# Table of band gaps for crystals with the fluorite structure

The band gaps in this table were calculated for 7 crystals with the fluorite structure with MS2. The calculations were run in GPAW. All structures used here had first been relaxed with PBEsol. Unlike the other columns, the mean atomic mass comes from the formula alone and not from the calculations.

| crystal | mean atomic mass (u) | band gap (eV) |
|---|---|---|
| NiSi2 | 38.3 | 0.000 |
| AuGe2 | 114.1 | 0.000 |
| BaF2 | 58.4 | 7.202 |
| HfO2 | 70.2 | 4.047 |
| TiO2 | 26.6 | 1.625 |
| SnO2 | 50.2 | 0.356 |
| CeO2 | 57.4 | 2.211 |

With mean atomic masses of 58.4 u and 57.4 u, BaF2 and CeO2 are almost alike in this respect, yet their band gaps of 7.202 eV and 2.211 eV are clearly apart. For the crystals listed, the mean atomic mass and the band gap appear to be unrelated in any clear way.